For 7 crystals of space group Pm that contain germanium I computed the lattice parameter b and density with optB86b-vdW in VASP 6.6.1. The table gives the results.

| crystal | b (Å) | density (g/cm³) |
|---|---|---|
| CoPd3Si3Ge | 3.37 | 7.75 |
| Ge4TeSeO2 | 3.64 | 5.23 |
| HfTi3Si2Ge2 | 3.73 | 6.78 |
| Zr3HfSi2Ge2 | 3.86 | 7.50 |
| Si5Ge3 | 3.92 | 3.50 |
| SiGe | 3.94 | 3.82 |
| HfTa3Si2Ge2 | 3.95 | 11.67 |

HfTa3Si2Ge2 has the highest density in the table (11.67 g/cm³), and Si5Ge3 has the lowest density (3.50 g/cm³). Knowing the density of a crystal here says little about its lattice parameter b. Averaged over the 3 crystals that contain hafnium, the density is 8.65 g/cm³, against 5.08 g/cm³ for the rest.